# A table of minimum optical phonon frequency, elastic constant C33 and Poisson's ratio for crystals that contain arsenic

This table gathers 11 crystals that contain arsenic and gives the minimum optical phonon frequency, elastic constant C33 and Poisson's ratio of each, as PET-MAD-S 1.6 predicts them in UPET.

| crystal | structure | min. optical phonon at Γ (cm⁻¹) | C33 (GPa) | Poisson's ratio |
|---|---|---|---|---|
| Zn6Sb3As | R-3m | -39.67 | 100.07 | 0.374 |
| CsAsTe2 | P4/mbm | -112.77 | 58.95 | 0.308 |
| Al2GaAs2N | P3m1 | 63.65 | 207.93 | 0.300 |
| GaIn2As2N | I-4m2 | 60.88 | 107.58 | 0.292 |
| Al2In3Sb3As2 | R3m | 28.33 | 100.50 | 0.289 |
| AlInAs2 | R3m | 57.74 | 119.64 | 0.288 |
| Zr5As4 | P6_3/mcm | 92.58 | 157.92 | 0.286 |
| Ga2In2SbAs3 | R3m | 37.76 | 110.95 | 0.276 |
| AlGa4As5 | I-4m2 | 61.14 | 101.14 | 0.241 |
| Ta2AsP | P-6m2 | 142.18 | 350.96 | 0.236 |
| GaBSbAs | R3m | 76.13 | 191.48 | 0.210 |

Where the minimum optical phonon frequency is higher, the elastic constant C33 tends to be higher too. Compare Zr5As4 with Al2GaAs2N. The minimum optical phonon frequency is higher for Zr5As4, 92.58 cm⁻¹ against 63.65 cm⁻¹, and still the elastic constant C33 of Zr5As4 is lower: 157.92 GPa against 207.93 GPa. Between CsAsTe2, at 58.95 GPa, and Ta2AsP, at 350.96 GPa, lie the elastic constants C33 of all the other crystals.

A minus sign in front of a phonon frequency marks it as imaginary. Whenever such a value appears, the structure is not stable in the form given here.